Results for crystals of three elements: maximum atomic spin moment and elastic constant C11

Here we turn to 7 crystals of three elements. Their maximum atomic spin moment and elastic constant C11, as listed in the table, come from calculations with PBE performed in VASP 6.6.1.

```
crystal         structure  max. spin moment of an atom (μB)  C11 (GPa)
MnRh2Sn           Heusler                               3.8      179.8
InFeO3   cubic perovskite                               2.6      244.7
CdFeCo2           Heusler                               2.8      170.3
TiAl2Pt           Heusler                               1.4      182.9
GaFe2Co            P4/mmm                               2.5      209.4
MnTlF3   cubic perovskite                               4.6      100.4
Mn6FePd              Pm-3                               1.2      423.1
```

The table shows a general tendency for the elastic constant C11 to decrease with increasing maximum atomic spin moment, even if individual crystals depart from it. A comparison of InFeO3 with TiAl2Pt runs the other way. With 2.6 μB against 1.4 μB, the maximum atomic spin moment of InFeO3 is larger, while its elastic constant C11, 244.7 GPa against 182.9 GPa, is higher. Averaged over the 4 crystals that contain iron, the elastic constant C11 is 261.9 GPa, whereas the others average 154.4 GPa. At the upper end of the elastic constant C11 values stands Mn6FePd with 423.1 GPa. The lower end is held by MnTlF3, with 100.4 GPa.